This entry collects band gap and ionisation energy of 15 films that contain oxygen. We calculated everything with LDA, using VASP. The structures used here were relaxed with PBE first.

```
crystal	crystal structure	film	band gap (eV)	ionisation energy (eV)
InCuO2(11-20)	P6_3/mmc	8.4 Å	0.2	5.060
CdPdO2(110)	Pmna	7.0 Å	0.3	5.610
NaAuO2(100)	C2/m	11.9 Å	0.8	5.875
Ga2O3(001)	C2/m	11.4 Å	0.9	7.144
GeSnO4(010)	Cmmm	6.6 Å	1.2	8.019
ZnO(10-10)	wurtzite	5.7 Å	1.3	6.269
Ge2N2O(010)	Cmc2_1	8.8 Å	1.6	6.889
SiGeO4(010)	Cmmm	9.3 Å	1.8	7.882
TiO2(100)	P4_2/mnm	7.0 Å	2.0	8.079
LiLaTiO4(100)	P4/nmm	9.4 Å	2.2	5.327
ZnSnO3(0001)	R-3	4.8 Å	2.3	7.125
Na4ZrCO6(100)	C2	14.0 Å	2.9	4.750
HfO2(001)	Pbca	10.2 Å	3.5	7.599
ScAlO3(11-20)	R3c	5.1 Å	3.8	6.792
ZrSiO4(001)	I4_1/a	8.0 Å	4.0	7.731
```

There is no obvious pattern linking ionisation energy to band gap among these crystals.